### Calculated surface energy and minimum direct gap for films with (010) faces that contain bromine

Using VASP with PBEsol, the surface energy and minimum direct gap were calculated for 8 films with (010) faces that contain bromine. The table shows the results.

```
crystal            crystal structure    film  surface energy (J/m²)  minimum direct gap (eV)
CsRbSiI5Br(010)                 Imm2  11.9 Å                    0.1                      0.3
CdSbS2Br(010)                   C2/m   5.9 Å                    0.5                      1.0
AgBi2S3Br(010)                P2_1/m   6.0 Å                    0.5                      1.1
Ca2Si2As3Br3(010)                 Cm   4.1 Å                    0.3                      1.6
RbInBr4(010)                  P2_1/c  10.8 Å                    0.0                      2.6
CdBiBrO2(010)                 P2_1/m   6.3 Å                    0.5                      2.9
CsPbBr3(010)                    Pnma   6.8 Å                    0.2                      3.4
Li4BrCl3(010)                   C2/m   5.5 Å                    0.4                      4.4
```

Sorting by surface energy does not bring the minimum direct gap into any recognisable order for this set.